Computed values of linear thermal expansion coefficient at 300 K and transverse speed of sound for crystals of space group P4/mmm

This table contains 14 crystals of space group P4/mmm together with their linear thermal expansion coefficient at 300 K and transverse speed of sound. None of the values were taken from elsewhere, since I calculated all of them with PET-OMAD-S in UPET.

| crystal | linear thermal expansion at 300 K (×10⁻⁶/K) | transverse speed of sound (km/s) |
|---|---|---|
| Y2PS | 8 | 3.3 |
| Al2CoRu | 9 | 4.0 |
| ScAlIn2 | 17 | 2.4 |
| NiRu | 9 | 3.4 |
| La2PTe | 18 | 1.8 |
| TiNbRu6 | 10 | 3.1 |
| CuPt | 14 | 2.0 |
| Mg4SiSn | 18 | 3.2 |
| RbKF2 | 43 | 2.2 |
| AlCuPt2 | 10 | 2.4 |
| Sr2TeSe | 14 | 2.2 |
| HfTiCN | 7 | 4.3 |
| NbAlIr2 | 8 | 2.8 |
| TiTaCN | 4 | 4.0 |

When I compared the linear thermal expansion coefficient at 300 K with the transverse speed of sound, a larger linear thermal expansion coefficient at 300 K was most of the time linked to a lower transverse speed of sound. For Mg4SiSn and AlCuPt2, the relation is reversed. The linear thermal expansion coefficient at 300 K of Mg4SiSn is larger (18 ×10⁻⁶/K against 10 ×10⁻⁶/K), but its transverse speed of sound is higher (3.2 km/s against 2.4 km/s). The transverse speed of sound ranges from 1.8 km/s for La2PTe to 4.3 km/s for HfTiCN.